The table below lists the distance to the site's neighbours, change in volume per atom and gap between filled and empty levels of 10 point defects in crystals that contain oxygen, all calculated with HISS in the unnamed code.

| crystal | crystal structure | defect | mean distance to neighbours (Å) | change in volume (%) | gap between filled and empty levels (eV) |
|---|---|---|---|---|---|
| SiO2 | Ibam | 4.17% Se | 2.2060 | 4.69 | 6.21 |
| LiNbO3 | R3c | 12.5% Si | 1.8022 | −0.07 | 1.96 |
| Bi2SeO2 | I4/mmm | C-doped, cell of 25 atoms | 3.6215 | 7.13 | 1.65 |
| Ba2LaRuO6 | P-1 | Se-doped, cell of 40 atoms | 2.3886 | 3.74 | 2.69 |
| PbO2 | Pa-3 | N-doped, cell of 48 atoms | 2.1922 | 0.40 | 0.62 |
| ZrO2 | P2_1/c | 12.5% Ru | 2.1335 | −1.04 | 3.31 |
| SrWO4 | I4_1/a | K-doped, cell of 24 atoms | 2.7139 | 2.54 | 0.56 |
| YCuO2 | R-3m | La-doped, cell of 28 atoms | 2.4110 | 2.48 | 4.46 |
| Sr2TiO4 | I4/mmm | 12.5% Se | 3.0231 | 30.23 | 3.78 |
| In2Si2O7 | C2/m | Ti-doped, cell of 44 atoms | 2.0799 | −0.96 | 3.74 |

No crystal in the table exceeds the distance to the site's neighbours of C-doped Bi2SeO2, at 3.6215 Å, and none falls below that of LiNbO3 with 12.5% Si, at 1.8022 Å. Here distance to the site's neighbours and change in volume per atom go hand in hand. Where the distance to the site's neighbours is larger, the change in volume per atom is usually larger too. The trend does not hold for ZrO2 with 12.5% Ru and LiNbO3 with 12.5% Si. With 2.1335 Å against 1.8022 Å, ZrO2 with 12.5% Ru is the one whose distance to the site's neighbours is larger, but its change in volume per atom is smaller (−1.04 % against −0.07 %).